### Table of ionisation energy, surface energy, mean nearest-neighbour distance and band gap for films with (110) faces

For 7 films with (110) faces, ionisation energy, surface energy, mean nearest-neighbour distance and band gap were calculated with PBEsol using VASP and are tabulated below.

```
crystal,crystal structure,film,ionisation energy (eV),surface energy (J/m²),mean nearest-neighbour distance (Å),band gap (eV)
HgTe(110),zinc blende,9.2 Å,4.9,0.175,2.76,0.60
GaSb(110),zinc blende,4.3 Å,4.8,0.472,2.61,0.90
MgSnAs2(110),I-42d,4.3 Å,5.5,0.541,2.53,1.26
LuNbO4(110),I4_1/amd,10.1 Å,7.4,0.811,1.90,3.72
Sc4AlN5(110),I4/mmm,6.6 Å,3.6,1.239,2.11,0.41
HfSi2C3(110),Cmc2_1,9.9 Å,3.7,2.297,1.89,0.60
MgO(110),rock salt,17.9 Å,4.7,2.356,2.07,2.18
```

In most cases a crystal with a higher ionisation energy also has a larger band gap. Compared with MgO(110), HgTe(110) has the higher ionisation energy (4.9 eV against 4.7 eV), yet its band gap of 0.60 eV is smaller than the 2.18 eV of MgO(110). The band gap is largest for LuNbO4(110) (3.72 eV) and smallest for Sc4AlN5(110) (0.41 eV).